**Point defects in crystals that contain potassium: maximum atomic spin moment and maximum gap near the Fermi level**

We start from a table of 7 point defects in crystals that contain potassium. The columns give the maximum atomic spin moment and maximum gap near the Fermi level, which were obtained from LDA calculations run in SIESTA 5.4.2. Before these calculations, the crystal structures had been relaxed with PBE.

| crystal | crystal structure | defect | max. spin moment of an atom (μB) | max. gap near the Fermi level (eV) |
|---|---|---|---|---|
| RbKSn2O3 | R-3m | Sn vacancy, cell of 27 atoms | 0.00 | 1.96 |
| KNb2CuO6 | R32 | O vacancy (3-fold site), cell of 39 atoms | 0.00 | 0.74 |
| KLiHfN2 | P-4m2 | Li vacancy, cell of 29 atoms | 0.09 | 1.61 |
| CsK3Br4 | Im-3m | Te-doped, cell of 32 atoms | 0.76 | 2.67 |
| KNbO3 | P4mm | O vacancy (6-fold site), cell of 29 atoms | 0.00 | 1.54 |
| K3Ta2NbO9 | P-3m1 | O vacancy (next to 2 Ta), cell of 29 atoms | 0.00 | 1.91 |
| K2NaCl3 | P-3m1 | Na vacancy, −1.2% biaxial strain in the (0001) plane, cell of 23 atoms | 0.15 | 4.80 |

Of all the crystals listed, the Na vacancy in K2NaCl3 has the largest maximum gap near the Fermi level, 4.80 eV, while the O vacancy in KNb2CuO6 has the smallest, 0.74 eV. As a rule, maximum atomic spin moment and maximum gap near the Fermi level move together in this table. A larger maximum atomic spin moment tends to come with a larger maximum gap near the Fermi level, though not in every case. An exception appears with the Li vacancy in KLiHfN2 and the Sn vacancy in RbKSn2O3. Although the Li vacancy in KLiHfN2 has the larger maximum atomic spin moment (0.09 μB against 0.00 μB), its maximum gap near the Fermi level of 1.61 eV is smaller than the 1.96 eV of the Sn vacancy in RbKSn2O3. If we pick out the 4 crystals that contain oxygen, their mean maximum gap near the Fermi level is 1.54 eV, compared with 3.03 eV for the remaining ones.